Table of density and minimum direct gap for crystals of space group Amm2

The table below holds the density and minimum direct gap of 7 crystals of space group Amm2. All values were calculated with TPSS in VASP.

| crystal | density (g/cm³) | minimum direct gap (eV) |
|---|---|---|
| Al2GaInSb4 | 4.83 | 0.19 |
| Ba2TiPbO6 | 7.02 | 1.20 |
| BaCaSn2O6 | 6.08 | 1.87 |
| ScTaSn2O6 | 6.70 | 2.48 |
| Ba3Ti2SnO9 | 6.32 | 2.75 |
| ScTaPb2O6 | 8.80 | 2.77 |
| ScTaGe2O6 | 5.80 | 3.23 |

At the extremes of density stand ScTaPb2O6 with 8.80 g/cm³ and Al2GaInSb4 with 4.83 g/cm³. No evident pattern links the minimum direct gap to the density among these crystals.